## Distance to the site's neighbours and change in volume per atom of point defects in crystals that contain cadmium

Values of distance to the site's neighbours and change in volume per atom for 12 point defects in crystals that contain cadmium are given below. They were computed with UPET using PET-OMat-S.

```
crystal      crystal structure                      defect  mean distance to neighbours (Å)  change in volume (%)
Mg3CdF8                   Cmcm  Na-doped, cell of 24 atoms                            2.245                  3.50
CdCN2                     R-3m  Ge-doped, cell of 64 atoms                            1.687                  1.64
ZnCdSe2                   P3m1  Te-doped, cell of 32 atoms                            2.732                  1.39
Cd4TeSeS2                I-42m   I-doped, cell of 32 atoms                            3.033                  0.82
Zn2Cd2SeS3                 R3m  In-doped, cell of 32 atoms                            2.520                  0.50
Ca2CdHgS4                 P3m1                     6.25% P                            2.641                  0.40
MgCd2Hg2Te5              I-4m2  Sb-doped, cell of 30 atoms                            2.766                  0.01
ZnCdTeSe                  P3m1                      25% Sb                            2.798                 −0.60
ZnAl4CdO8                F-43m  Ga-doped, cell of 56 atoms                            1.873                 −1.82
Zn2CdSe3                  P3m1  Cu-doped, cell of 36 atoms                            2.416                 −2.04
MgZnCd2O4                 P3m1  Al-doped, cell of 32 atoms                            1.814                 −2.94
Cd2HgTe2Se                P3m1                      25% As                            2.675                 −3.80
```

Across the listed crystals, distance to the site's neighbours and change in volume per atom vary without a clear connection.